Calculated density and volume per atom of crystals of space group P4/mmm that contain platinum

Using VASP 6.6.1 with SCAN, I obtained density and volume per atom for 6 crystals of space group P4/mmm that contain platinum. These are listed in the table.

```
crystal   density (g/cm³)  volume per atom (Å³)
PdPt                 17.0                  14.7
PtRu                 17.7                  13.9
FePt                 15.5                  13.5
Co2Ni9Pt             10.7                  10.9
NiPt                 16.5                  12.7
AuPt                 20.5                  15.9
```

Sorting by density shows a tendency: the crystals with a higher density mostly have a larger volume per atom. PtRu and PdPt are an exception. PtRu has the higher density (17.7 g/cm³ against 17.0 g/cm³). Yet its volume per atom is smaller, at 13.9 Å³ against 14.7 Å³. To get the density in g/cm³, I take the mean atomic mass in u, divide it by the volume per atom in Å³ and multiply by 1.6605. Of all the crystals, AuPt has the largest volume per atom, at 15.9 Å³, and Co2Ni9Pt has the smallest, at 10.9 Å³.